## Results for crystals of the CsCl type: lattice parameter a and elastic constant C11

This table contains lattice parameter a and elastic constant C11 of 8 crystals of the CsCl type. The values come from r2SCAN calculations run in the unnamed plane-wave code.

| crystal | a (Å) | C11 (GPa) |
|---|---|---|
| AlRu | 2.9814 | 350.49 |
| RuGe | 3.0087 | 433.03 |
| FeSn | 3.0932 | 283.73 |
| ZnAg | 3.1393 | 118.31 |
| LiAg | 3.1409 | 50.48 |
| CdPd | 3.2374 | 122.10 |
| ZrCu | 3.2624 | 163.88 |
| LaAg | 3.8161 | 66.57 |

A larger lattice parameter a mostly goes with a lower elastic constant C11 in this table. The tendency does not hold for ZrCu compared with ZnAg. With lattice parameter a values of 3.2624 Å and 3.1393 Å, their elastic constants C11 are 163.88 GPa and 118.31 GPa, so the elastic constant C11 of ZrCu is higher.